The table lists 14 crystals that contain zinc with their maximum zone-centre phonon frequency without LO shift, elastic constant C12, minimum direct gap and Debye temperature. All values were calculated with PBEsol in the unnamed plane-wave code.

\begin{tabular}{lrrrrr}
\hline
crystal & structure & max. phonon at Γ, no LO shift (cm⁻¹) & C12 (GPa) & minimum direct gap (eV) & elastic Debye temperature (K) \\
\hline
Zn2AlInO5 & P6\_3/mmc & 717 & 135 & 1.573 & 465 \\
Zn2AlCuS4 & I-42m & 430 & 69 & 1.699 & 379 \\
Mg2ZnCdSe4 & I-42m & 289 & 46 & 1.589 & 227 \\
ZnAl4As4Se & R3m & 381 & 46 & 1.485 & 356 \\
SrZnSn2O6 & R3 & 638 & 125 & 1.862 & 378 \\
Zn5Cd2Se7 & R3m & 238 & 45 & 0.738 & 238 \\
Ca3ZnO4 & P4/mmm & 603 & 69 & 2.673 & 614 \\
ZnInAsTe & R3m & 226 & 36 & 0.234 & 228 \\
Zn2Hg2SeS3 & P3m1 & 320 & 50 & 0.190 & 216 \\
RbZnF3 & cubic perovskite & 368 & 55 & 5.171 & 381 \\
ZnTe & R3m & 199 & 37 & 1.251 & 223 \\
Zn3BeS4 & P-43m & 506 & 66 & 2.770 & 409 \\
Zn6Te3SeS2 & P31m & 301 & 42 & 0.324 & 258 \\
Zn5Te2Se3 & R3m & 235 & 39 & 0.498 & 250 \\
\hline
\end{tabular}

The minimum direct gap is largest for RbZnF3 (5.171 eV) and smallest for Zn2Hg2SeS3 (0.190 eV). In general, a larger minimum direct gap goes with a higher Debye temperature. An exception to the trend: Mg2ZnCdSe4 has a larger minimum direct gap than Zn6Te3SeS2 (1.589 eV against 0.324 eV), but a lower Debye temperature (227 K against 258 K). Compare Zn2AlInO5 (minimum direct gap 1.573 eV, Debye temperature 465 K) with Mg2ZnCdSe4 (minimum direct gap 1.589 eV, Debye temperature 227 K). The minimum direct gaps nearly match, the Debye temperatures do not. The 4 crystals that contain tellurium have a mean minimum direct gap of 0.577 eV. The others have a mean of 1.975 eV.